Using PBE in VASP, density, formation energy and mean nearest-neighbour distance were calculated for 8 crystals that contain tantalum, and the table gives the results. The mean atomic mass needs no calculation of the crystal, since the formula fixes it.

```
crystal            density (g/cm³)  mean atomic mass (u)  formation energy (eV/atom)  mean nearest-neighbour distance (Å)
Na2TaNbO6 (Fm-3m)              5.5                    42                      -2.587                               2.1520
Sc3TaO7 (Cmmm)                 5.4                    39                      -3.168                               2.0362
Zr2Ta3N5 (R-3m)               11.7                    80                      -1.220                               2.2231
Ti4TaAlGa4 (C2/m)              7.1                    68                      -0.395                               2.7963
Li5TaO5 (C2/m)                 4.5                    27                      -2.368                               1.9735
TaNb5C2N4 (Cm)                 8.5                    60                      -0.890                               2.0999
TaNbAl2Fe4 (R-3m)              8.9                    69                      -0.435                               2.5570
TaNbAsP (Pm)                   9.4                    95                      -0.801                               2.5576
```

In most cases, the mean atomic mass is higher where the mean nearest-neighbour distance is larger. Ti4TaAlGa4 runs against this: its mean nearest-neighbour distance is larger than that of Zr2Ta3N5 (2.7963 Å against 2.2231 Å), yet its mean atomic mass, 68 u, is lower than the 80 u of Zr2Ta3N5. The mean nearest-neighbour distance is largest for Ti4TaAlGa4 (2.7963 Å) and smallest for Li5TaO5 (1.9735 Å).